## Calculated lattice parameter b, lattice parameter a and effective hole mass for crystals of space group Pm

The table below lists the lattice parameter b, lattice parameter a and effective hole mass of 15 crystals of space group Pm, all calculated with r2SCAN+D3(BJ) in GPAW 26.7.0.

```
crystal          b (Å)  a (Å)  hole mass (mₑ)
ZrSeS2            3.67   5.24            0.61
Mo2SeS3           3.20   5.55            0.77
W4TeSe3S4         3.26   5.63            0.79
W3MoTe4S4         3.34   5.91            1.08
GeSnSe2S2         3.62   6.02            0.56
GeSnSe3S          3.67   6.08            0.54
Hf2Se3S           3.72   6.12            0.29
Al2Ga6Te3Se3S2    3.84   6.63            0.37
Ga8Te3Se3S2       3.84   6.63            0.34
Al6Ga2Te3Se5      3.88   6.71            0.42
Al4Ga2In2Te3Se5   3.93   6.81            0.36
GaIn3Se4          3.94   6.84            0.24
Ga4Te3Se          3.99   6.90            0.27
AlGa2In5Te3Se5    4.03   6.99            0.26
Ga2In6Te3Se5      4.05   7.04            0.21
```

On the whole, the lattice parameter b was smaller where the effective hole mass was larger, although the tendency was not strict. Against this tendency, Al6Ga2Te3Se5 had a larger effective hole mass than Hf2Se3S (0.42 mₑ against 0.29 mₑ) but a lattice parameter b that was larger (3.88 Å against 3.72 Å). The largest effective hole mass in the table was found for W3MoTe4S4 (1.08 mₑ), the smallest effective hole mass for Ga2In6Te3Se5 (0.21 mₑ). A mean effective hole mass of 0.31 mₑ was found for the 8 crystals that contain gallium, and one of 0.66 mₑ for all others.